Here we look at 12 films that contain aluminium. For each one the table gives minimum direct gap and ionisation energy, calculated with PBE using SIESTA. Before these calculations, each structure had been relaxed with PBEsol.

```
crystal             crystal structure                     film  minimum direct gap (eV)  ionisation energy (eV)
AlH3(11-20)                      R-3c                    4.4 Å                     3.18                    6.34
AlN(11-20)                   wurtzite                    9.4 Å                     3.12                    5.82
AlGa2N3(110)                        –  10 Å, Al at the surface                     1.99                    5.47
AlGa2P3(100)                     Imm2                    7.7 Å                     1.52                    5.40
Al2Ga3AsP4(010)                    Cm                    5.8 Å                     0.69                    5.34
AlGaIn3As5(11-20)                 R3m                    4.2 Å                     1.90                    5.13
GaAlAs2(010)                   Pmc2_1                   13.8 Å                     1.39                    5.03
AlGaAsP(010)                   Pmc2_1                   20.4 Å                     1.34                    5.01
Al2Ga2InSb5(11-20)                R3m                    4.4 Å                     1.47                    4.77
AlGa4Sb5(11-20)                   R3m                    8.7 Å                     1.14                    4.46
Li2AlCuAs2(11-20)                 R3m                    8.3 Å                     1.00                    3.78
AlWN2(11-20)                     P3m1                    5.9 Å                     0.42                    3.72
```

For the ionisation energy, the two ends of the range are AlH3(11-20) and AlWN2(11-20). AlH3(11-20) sits at the top with 6.34 eV, and AlWN2(11-20) sits at the bottom with 3.72 eV. Most crystals with a higher ionisation energy also have a larger minimum direct gap. This is a tendency, not a strict rule. The tendency does not hold everywhere. Take Al2Ga3AsP4(010) and Al2Ga2InSb5(11-20). The ionisation energy of Al2Ga3AsP4(010) is 5.34 eV and that of Al2Ga2InSb5(11-20) is 4.77 eV, so Al2Ga3AsP4(010) has the higher ionisation energy. Even so, the minimum direct gap of Al2Ga3AsP4(010) is smaller than that of Al2Ga2InSb5(11-20), 0.69 eV compared with 1.47 eV.